# Crystals that contain bismuth: band gaps

Let's look at 9 crystals that contain bismuth. We use SIESTA with vdW-DF-cx to calculate their band gaps, and the table sums them up. The structures we start from come out of an earlier relaxation with rVV10, not with the method used here. One column is not a calculated result: the mean atomic mass, which we read off the formula.

```
crystal	structure	band gap (eV)	mean atomic mass (u)
GeBi2Sb2Te7	P3m1	0.292	135.6
AuBiPCl	R3m	0.000	118.1
Au2Bi2PNCl2	R3m	0.000	116.0
GeBi2Te2S2	R3m	0.462	115.7
AuBiNCl	R3m	0.000	113.9
GeBi2Sb2Se7	P3m1	0.190	107.2
GeBi3SbS7	P3m1	0.521	87.1
NbPb2BiO6	Pmm2	1.321	81.2
GeBi2Sb2S7	P3m1	0.499	79.9
```

Look at GeBi2Sb2S7 0.499 eV, GeBi2Sb2Se7 0.190 eV, GeBi2Sb2Te7 0.292 eV. Only one element changes, down a group, yet the band gap doesn't keep going the same way. When the band gap goes up, the mean atomic mass mostly goes down.

GeBi2Sb2Te7 breaks this: its band gap is 0.292 eV against 0.000 eV for AuBiNCl, so it has the larger band gap, yet its mean atomic mass of 135.6 u is higher than the 113.9 u of AuBiNCl. We also see it for GeBi2Te2S2 compared with GeBi2Sb2Se7: GeBi2Te2S2 has the larger band gap, 0.462 eV to 0.190 eV, while its mean atomic mass of 115.7 u is higher than the 107.2 u we get for GeBi2Sb2Se7. We get a mean band gap of 0.000 eV for the 3 crystals that contain chlorine and 0.547 eV for all the others.